# Table: mean nearest-neighbour distance and formation energy for crystals of two elements

For 7 crystals of two elements, the mean nearest-neighbour distance and formation energy were computed with LDA in SIESTA. The table shows them. For completeness: the mean atomic mass is derived from the formula alone.

```
crystal    structure  mean nearest-neighbour distance (Å)  mean atomic mass (u)  formation energy (eV/atom)
HfMo2    cubic Laves                                2.784                 123.5                     -0.1549
Mg2Pb      CdI2 type                                3.142                  85.3                     -0.0426
ZrSe2       P6_3/mmc                                2.692                  83.1                     -1.2512
WO2         fluorite                                2.105                  71.9                     -1.9489
NiSi            Pnma                                2.248                  43.4                     -0.6089
VO2             C2/m                                1.798                  27.6                     -2.8165
LiS         P6_3/mmc                                2.355                  19.5                     -1.1202
```

The mean nearest-neighbour distance ranges from 1.798 Å for VO2 to 3.142 Å for Mg2Pb. On the whole, the formation energy is higher where the mean nearest-neighbour distance is larger. Not every pair follows the tendency. ZrSe2 has a larger mean nearest-neighbour distance than NiSi (2.692 Å against 2.248 Å), yet its formation energy of -1.2512 eV/atom is lower than the -0.6089 eV/atom of NiSi.